Table of shear modulus, elastic constant C11, elastic constant C12 and maximum zone-centre phonon frequency without LO shift: crystals of space group P-3m1

Listed here are the shear modulus, elastic constant C11, elastic constant C12 and maximum zone-centre phonon frequency without LO shift of 13 crystals of space group P-3m1, as obtained from PET-OMAD-S calculations run in UPET.

| crystal | shear modulus (GPa) | C11 (GPa) | C12 (GPa) | max. phonon at Γ, no LO shift (cm⁻¹) |
|---|---|---|---|---|
| ZnPtSn2 | 22.54 | 97.55 | 72 | 225 |
| SrMg2As2 | 35.38 | 95.52 | 30 | 263 |
| BaSrPt2As2 | 25.09 | 137.51 | 100 | 213 |
| ZrHf2C3 | 154.24 | 421.40 | 112 | 642 |
| YAl2Si2 | 37.53 | 123.28 | 58 | 380 |
| Nb4AlRuC2 | 93.89 | 344.44 | 109 | 664 |
| CdPb2S3 | 23.23 | 88.09 | 47 | 226 |
| AlAg | 19.38 | 133.49 | 80 | 320 |
| TaNbC2 | 163.20 | 468.65 | 117 | 657 |
| Al3Ni2 | 87.56 | 240.59 | 82 | 375 |
| CaCd2As2 | 29.61 | 107.32 | 42 | 188 |
| CaBe2As2 | 47.44 | 152.71 | 30 | 465 |
| Lu2MgC2 | 31.80 | 167.90 | 99 | 436 |

If one sorts the crystals by maximum zone-centre phonon frequency without LO shift, the shear modulus mostly increases along with it: a higher maximum zone-centre phonon frequency without LO shift tends to come with a higher shear modulus. Compare AlAg with CaCd2As2. The maximum zone-centre phonon frequency without LO shift of AlAg is higher (320 cm⁻¹ against 188 cm⁻¹), while its shear modulus is lower (19.38 GPa against 29.61 GPa), contrary to the tendency. Another such case is Lu2MgC2 compared with Al3Ni2. The maximum zone-centre phonon frequency without LO shift of Lu2MgC2, 436 cm⁻¹, is higher than the 375 cm⁻¹ found for Al3Ni2, yet the shear modulus of Lu2MgC2 (31.80 GPa) is lower than that of Al3Ni2 (87.56 GPa). With a maximum zone-centre phonon frequency without LO shift of 664 cm⁻¹ for Nb4AlRuC2 and 657 cm⁻¹ for TaNbC2, the two are almost equal in maximum zone-centre phonon frequency without LO shift. Their shear modulus, however, differs clearly: 93.89 GPa against 163.20 GPa.